## Crystals that contain iron, calculated transverse speed of sound and density

Set: 14 crystals that contain iron. Quantities: transverse speed of sound and density. Source: PET-OMat-S calculations in UPET.

| crystal | transverse speed of sound (km/s) | density (g/cm³) |
|---|---|---|
| FeCoB2 (Pbcm) | 4.3 | 7.19 |
| MnFe2NiB2 (Fmm2) | 4.0 | 7.47 |
| LaAl2FeO6 (Fm-3m) | 4.0 | 5.43 |
| FeRu3 (P6_3/mmc) | 3.7 | 11.53 |
| Ti4FeCo3 (Im-3m) | 3.1 | 6.70 |
| AlFe2Sn (Heusler) | 3.1 | 7.94 |
| MnFe2Ni8Pt (P4mm) | 3.1 | 9.97 |
| Fe2Ni5Pt (Pmm2) | 3.0 | 10.63 |
| InFe2Co4Ge (P4/nmm) | 2.6 | 8.84 |
| GdFe2Ge2 (I4/mmm) | 2.5 | 8.34 |
| FePtSi2 (P2_1) | 2.4 | 10.08 |
| Fe8Co4Ni3Pd (Pmm2) | 2.2 | 8.60 |
| FeCu5Sn6 (R-3) | 1.9 | 7.88 |
| FeSe (NiAs type) | 1.7 | 6.66 |

The transverse speed of sound gives no useful guide to the density for these crystals. The transverse speed of sound is highest for FeCoB2 and lowest for FeSe. The two values are 4.3 km/s and 1.7 km/s.